Results for films that contain silicon: surface energy, minimum direct gap, ionisation energy and electron affinity

The table lists the surface energy, minimum direct gap, ionisation energy and electron affinity of 10 films that contain silicon. All values were calculated with PBE in CP2K 2026.2.

\begin{tabular}{lrrrrrr}
\hline
crystal & crystal structure & film & surface energy (J/m²) & minimum direct gap (eV) & ionisation energy (eV) & electron affinity (eV) \\
\hline
Si5SnC2(010) & Cm & 3.6 Å & 0.86 & 1.0 & 5.009 & 4.2 \\
SiO2(100) & P4\_12\_12 & 7.6 Å & 0.55 & 5.5 & 8.013 & 2.6 \\
K2SiF6(110) & Fm-3m & 5.8 Å & 0.18 & 6.7 & 8.313 & 1.6 \\
NbSi2BiO8(100) & I-4m2 & 3.4 Å & 0.63 & 1.3 & 6.792 & 5.5 \\
Mg2ZnSi3N6(010) & Cm & 9.2 Å & 0.94 & 1.4 & 4.862 & 3.4 \\
MgSiO3(001) & C2/m & 11.1 Å & 1.59 & 2.4 & 6.238 & 3.8 \\
CdSiN2(11-20) & R3m & 6.3 Å & 0.35 & 0.7 & 5.242 & 4.6 \\
SnSiO4(010) & Cmmm & 12.9 Å & 1.08 & 1.2 & 7.565 & 6.4 \\
ZrSiO4(001) & I4\_1/a & 10.6 Å & 0.91 & 4.1 & 7.516 & 3.6 \\
BaSiN2(001) & Cmce & 7.6 Å & 1.26 & 1.7 & 2.859 & 1.2 \\
\hline
\end{tabular}

At the top of the range in minimum direct gap stands K2SiF6(110), with 6.7 eV. At the bottom stands CdSiN2(11-20), with 0.7 eV. Most crystals with a larger minimum direct gap have a smaller electron affinity. The rule is not strict.

Compare SiO2(100) with BaSiN2(001). The minimum direct gap is larger for SiO2(100) (5.5 eV) than for BaSiN2(001) (1.7 eV). Still, the electron affinity of SiO2(100) is larger, at 2.6 eV against 1.2 eV. The minimum direct gap averages 1.3 eV over the 3 crystals that contain nitrogen. Over the rest it averages 3.2 eV.